VASP calculations at the r2SCAN+rVV10 level gave the band gap and effective electron mass of 13 crystals that contain indium shown in the table. Before the calculations, the structures were relaxed using rev-vdW-DF2. The mean atomic mass depends only on the formula and is therefore not a calculated result.

```json
[
  {"crystal": "AlInBN3", "structure": "Cmcm", "band gap (eV)": 1.5, "mean atomic mass (u)": 32.4, "electron mass (mₑ)": 0.316},
  {"crystal": "KInBrCl", "structure": "Amm2", "band gap (eV)": 1.8, "mean atomic mass (u)": 67.3, "electron mass (mₑ)": 0.363},
  {"crystal": "Ga2InN3", "structure": "P6_3/mcm", "band gap (eV)": 1.0, "mean atomic mass (u)": 49.4, "electron mass (mₑ)": 0.151},
  {"crystal": "InPb2PO6", "structure": "Pmm2", "band gap (eV)": 1.7, "mean atomic mass (u)": 65.6, "electron mass (mₑ)": 0.325},
  {"crystal": "In2ICl", "structure": "Amm2", "band gap (eV)": 1.2, "mean atomic mass (u)": 98.0, "electron mass (mₑ)": 0.262},
  {"crystal": "In2IBr", "structure": "Amm2", "band gap (eV)": 1.3, "mean atomic mass (u)": 109.1, "electron mass (mₑ)": 0.237},
  {"crystal": "TaInPb2O6", "structure": "Pmm2", "band gap (eV)": 2.9, "mean atomic mass (u)": 80.6, "electron mass (mₑ)": 0.391},
  {"crystal": "InB2N3", "structure": "P6_3/mcm", "band gap (eV)": 2.6, "mean atomic mass (u)": 29.7, "electron mass (mₑ)": 0.814},
  {"crystal": "In2Ge2O5", "structure": "P-3m1", "band gap (eV)": 0.5, "mean atomic mass (u)": 50.5, "electron mass (mₑ)": 0.208},
  {"crystal": "MgIn2H8", "structure": "P-3m1", "band gap (eV)": 3.5, "mean atomic mass (u)": 23.8, "electron mass (mₑ)": 0.580},
  {"crystal": "NbInPb2O6", "structure": "Pmm2", "band gap (eV)": 2.7, "mean atomic mass (u)": 71.8, "electron mass (mₑ)": 0.448},
  {"crystal": "InB7N8", "structure": "Cmm2", "band gap (eV)": 2.8, "mean atomic mass (u)": 18.9, "electron mass (mₑ)": 0.729},
  {"crystal": "In2SeS", "structure": "P-6m2", "band gap (eV)": 0.9, "mean atomic mass (u)": 85.2, "electron mass (mₑ)": 0.135}
]
```

Crystals with a larger band gap mostly also have a larger effective electron mass. TaInPb2O6 has a larger band gap than InB2N3 (2.9 eV against 2.6 eV), but its effective electron mass is smaller (0.391 mₑ against 0.814 mₑ).

The effective electron mass is largest for InB2N3 (0.814 mₑ) and smallest for In2SeS (0.135 mₑ). The 3 crystals that contain boron have a mean effective electron mass of 0.620 mₑ. For the others, the mean is 0.310 mₑ.